# The distance to the site's neighbours, substitution energy and change in volume per atom of gold-doped crystals from calculation

Each of the 7 gold-doped crystals in the table has been treated with PBEsol in VASP, and the distance to the site's neighbours, substitution energy and change in volume per atom given there are the results of these calculations.

| crystal | crystal structure | defect | mean distance to neighbours (Å) | substitution energy (eV) | change in volume (%) |
|---|---|---|---|---|---|
| CoCuBC | Amm2 | Au-doped, cell of 32 atoms | 2.4871 | 1.795 | 6.006 |
| RuB2 | Pmmn | Au-doped, cell of 24 atoms | 2.2739 | 4.288 | 2.292 |
| PtN2 | Pa-3 | Au-doped, cell of 24 atoms | 2.1461 | 2.804 | 1.866 |
| Rh | fcc | Au-doped, cell of 27 atoms | 2.7178 | 0.755 | 0.932 |
| Al2CuPt | P4mm | Au-doped, cell of 32 atoms | 2.7383 | 0.962 | 0.548 |
| Hg2TeSe | P3m1 | Au-doped, cell of 36 atoms | 2.6119 | 0.787 | −1.193 |
| LaMg2Al3 | P6/mmm | Au-doped, cell of 36 atoms | 2.7526 | −1.432 | −1.195 |

The largest distance to the site's neighbours in the table, 2.7526 Å, belongs to Au-doped LaMg2Al3, whereas Au-doped PtN2 has the smallest, 2.1461 Å. Where the distance to the site's neighbours is larger, the substitution energy is usually lower.

Counter to this trend, the distance to the site's neighbours of Au-doped RuB2 (2.2739 Å) is larger than that of Au-doped PtN2 (2.1461 Å), and yet the substitution energy of Au-doped RuB2 (4.288 eV) is higher than that of Au-doped PtN2 (2.804 eV). Consider Au-doped Al2CuPt and Au-doped LaMg2Al3. Their distance to the site's neighbours is practically the same, 2.7383 Å against 2.7526 Å, but their substitution energy is not, at 0.962 eV against −1.432 eV.